### Calculated density of states near the Fermi level and Fermi velocity of crystals of space group Pmm2 that contain molybdenum

Table entries give the density of states near the Fermi level and Fermi velocity for 8 crystals of space group Pmm2 that contain molybdenum. These values come from PBE calculations carried out in Quantum ESPRESSO. The geometries used here come from an earlier relaxation with PBEsol. Mean atomic masses are taken from the formula of each crystal.

| crystal | mean atomic mass (u) | DOS within 0.2 eV of the Fermi level (states/eV per atom) | mean Fermi velocity (×10⁵ m/s) |
|---|---|---|---|
| TiMoC2 | 41.96 | 0.8 | 2.61 |
| CrMoC2 | 42.99 | 0.3 | 4.02 |
| MoGeSnC | 74.83 | 0.5 | 4.75 |
| TaMoC2 | 75.23 | 0.6 | 3.67 |
| WMoC2 | 75.95 | 0.2 | 5.04 |
| WMoN2 | 76.95 | 0.5 | 5.54 |
| CuIrWMo | 133.89 | 0.7 | 4.12 |
| PtIrWMo | 166.77 | 0.5 | 5.32 |

The Fermi velocity ranges from 2.61 ×10⁵ m/s for TiMoC2 to 5.54 ×10⁵ m/s for WMoN2. Crystals with a higher mean atomic mass tend to have a higher Fermi velocity as well. The tendency does not hold for CuIrWMo and WMoC2: CuIrWMo has the higher mean atomic mass, 133.89 u against 75.95 u, but a lower Fermi velocity, 4.12 ×10⁵ m/s against 5.04 ×10⁵ m/s.